Calculated band gap, ionisation energy and surface energy of films with (001) faces

The band gap, ionisation energy and surface energy reported here for 6 films with (001) faces are calculated values. They were obtained with VASP, using PBEsol.

```
crystal      crystal structure    film  band gap (eV)  ionisation energy (eV)  surface energy (J/m²)
SnTe2(001)                Pa-3  14.9 Å          0.206                    4.20                   0.15
SnF2(001)             P4_12_12  12.4 Å          3.460                    5.67                   0.15
RbF(001)             rock salt   8.4 Å          4.981                    5.77                   0.16
LiAgF4(001)             P2_1/c   4.0 Å          1.646                    8.23                   0.22
GeO2(001)               rutile  11.6 Å          0.677                    6.93                   2.18
HfTiO4(001)               P2_1  10.2 Å          2.491                    4.18                   2.75
```

- Of the crystals listed, RbF(001) has the largest band gap (4.981 eV) and SnTe2(001) the smallest band gap (0.206 eV).
- A systematic dependence of the band gap on the surface energy cannot be identified from these data.
- When the crystals are divided according to whether they contain fluorine, the mean band gap is 3.362 eV for the 3 that do and 1.125 eV for those that do not.